Table of volume per atom and lattice parameter c for crystals of space group P4/mbm that contain nickel

Calculated volume per atom and lattice parameter c are given for 6 crystals of space group P4/mbm that contain nickel. The calculations used MACE-MPA-0 and were run in MACE. Mean atomic masses follow from the formula of each crystal and are not results of the calculations.

| crystal | volume per atom (Å³) | mean atomic mass (u) | c (Å) |
|---|---|---|---|
| Hf2AlNi2 | 16.2 | 100 | 3.314 |
| Zr2InNi2 | 17.5 | 83 | 3.332 |
| Hf2Ni2Sn | 16.9 | 119 | 3.367 |
| Sc2Ni2Sn | 17.1 | 65 | 3.362 |
| La2InNi2 | 22.8 | 102 | 3.850 |
| NiPdB | 10.5 | 59 | 4.604 |

No clear dependence of the lattice parameter c on the mean atomic mass can be read from the table. The largest lattice parameter c in the table belongs to NiPdB (4.604 Å), the smallest to Hf2AlNi2 (3.314 Å).